Computed lattice parameter a and density of crystals with the rock-salt structure

Below are 18 crystals with the rock-salt structure. Their lattice parameter a and density come from calculations with revPBE+D3(BJ), run in VASP.

\begin{tabular}{lrr}
\hline
crystal & a (Å) & density (g/cm³) \\
\hline
WC & 4.340 & 15.9 \\
TaN & 4.375 & 15.5 \\
HfC & 4.608 & 12.9 \\
WGe & 5.092 & 12.9 \\
HgTe & 6.004 & 10.1 \\
BiTe & 6.370 & 8.6 \\
GaN & 4.228 & 7.4 \\
InAs & 5.643 & 7.0 \\
EuS & 5.738 & 6.5 \\
ZrB & 4.843 & 6.0 \\
BaO & 5.582 & 5.9 \\
LaP & 5.958 & 5.3 \\
TiC & 4.271 & 5.1 \\
MnS & 5.021 & 4.6 \\
AlN & 4.015 & 4.2 \\
MgO & 4.186 & 3.6 \\
RbBr & 6.961 & 3.3 \\
RbCl & 6.670 & 2.7 \\
\hline
\end{tabular}

We find no clear trend connecting density and lattice parameter a for these crystals. Of all the crystals here, RbBr has the largest lattice parameter a, with 6.961 Å. The smallest lattice parameter a is found for AlN, with 4.015 Å.